**Calculated longitudinal speed of sound and elastic constant C12 for crystals of two elements**

Table of longitudinal speed of sound and elastic constant C12, calculated with PBEsol in Quantum ESPRESSO 7.5, covering 11 crystals of two elements. The column of mean atomic mass was worked out from the formulae, not calculated.

| crystal | longitudinal speed of sound (km/s) | C12 (GPa) | mean atomic mass (u) |
|---|---|---|---|
| GaRh (P2_13) | 5.4 | 147.1 | 86.3 |
| V3Au (Pm-3n) | 5.5 | 128.1 | 87.4 |
| V3Sb (Pm-3n) | 6.3 | 116.3 | 68.6 |
| TiFe (CsCl type) | 7.1 | 108.3 | 51.9 |
| GeC (R-3m) | 7.7 | 70.2 | 42.3 |
| ZrTe (WC type) | 4.9 | 65.4 | 109.4 |
| BaSi2 (P4_332) | 4.9 | 43.2 | 64.5 |
| ZnTe (P6_422) | 3.9 | 33.9 | 96.5 |
| GaBi (zinc blende) | 3.1 | 32.9 | 139.4 |
| WSe3 (ReO3 type) | 4.6 | 31.7 | 105.2 |
| KBr (CsCl type) | 3.2 | 6.1 | 59.5 |

- The longitudinal speed of sound broadly follows the elastic constant C12: a higher elastic constant C12 usually comes with a higher longitudinal speed of sound.
- Compare GaRh with GeC: GaRh has the higher elastic constant C12 (147.1 GPa against 70.2 GPa) but the lower longitudinal speed of sound (5.4 km/s against 7.7 km/s).
- A further case: elastic constant C12 is 128.1 GPa for V3Au and 108.3 GPa for TiFe, so V3Au has the higher elastic constant C12. Even so, the longitudinal speed of sound of V3Au (5.5 km/s) is lower than that of TiFe (7.1 km/s).
- Of all entries, GaRh shows the highest elastic constant C12 (147.1 GPa) and KBr the lowest (6.1 GPa).